## Table of elastic constant C13 and mean nearest-neighbour distance: crystals of three elements

The table lists elastic constant C13 and mean nearest-neighbour distance for 13 crystals of three elements, calculated with EAM in LAMMPS 22 Jul 2025.

```json
[
  {"crystal": "Ta2Al5Cu", "structure": "P4/mmm", "C13 (GPa)": 96.07, "mean nearest-neighbour distance (Å)": 2.67},
  {"crystal": "Ni2CuPt", "structure": "P3m1", "C13 (GPa)": 94.84, "mean nearest-neighbour distance (Å)": 2.50},
  {"crystal": "Ti2Cu2Ag", "structure": "R3m", "C13 (GPa)": 63.03, "mean nearest-neighbour distance (Å)": 2.73},
  {"crystal": "Co5Ni2Pt3", "structure": "P4/mmm", "C13 (GPa)": 178.78, "mean nearest-neighbour distance (Å)": 2.54},
  {"crystal": "AlNiCu2", "structure": "P3m1", "C13 (GPa)": 41.79, "mean nearest-neighbour distance (Å)": 2.55},
  {"crystal": "FeAgPd6", "structure": "P4/mmm", "C13 (GPa)": 162.03, "mean nearest-neighbour distance (Å)": 2.70},
  {"crystal": "Co2NiCu", "structure": "R-3m", "C13 (GPa)": 89.47, "mean nearest-neighbour distance (Å)": 2.50},
  {"crystal": "Fe5Ni2Pt3", "structure": "P4/mmm", "C13 (GPa)": 173.86, "mean nearest-neighbour distance (Å)": 2.52},
  {"crystal": "AlCu2Ag", "structure": "R3m", "C13 (GPa)": 85.49, "mean nearest-neighbour distance (Å)": 2.63},
  {"crystal": "Fe2Co3Pd3", "structure": "P-4m2", "C13 (GPa)": 157.95, "mean nearest-neighbour distance (Å)": 2.59},
  {"crystal": "NiCu2Ag", "structure": "I-4m2", "C13 (GPa)": 105.70, "mean nearest-neighbour distance (Å)": 2.66},
  {"crystal": "Fe8Co7Pt", "structure": "P4/mmm", "C13 (GPa)": 176.85, "mean nearest-neighbour distance (Å)": 2.45},
  {"crystal": "Ni2Pd2Pt3", "structure": "R3m", "C13 (GPa)": 159.46, "mean nearest-neighbour distance (Å)": 2.65}
]
```

Of all entries, Ti2Cu2Ag has the largest mean nearest-neighbour distance (2.73 Å) and Fe8Co7Pt the smallest (2.45 Å). No clear link between mean nearest-neighbour distance and elastic constant C13 appears here.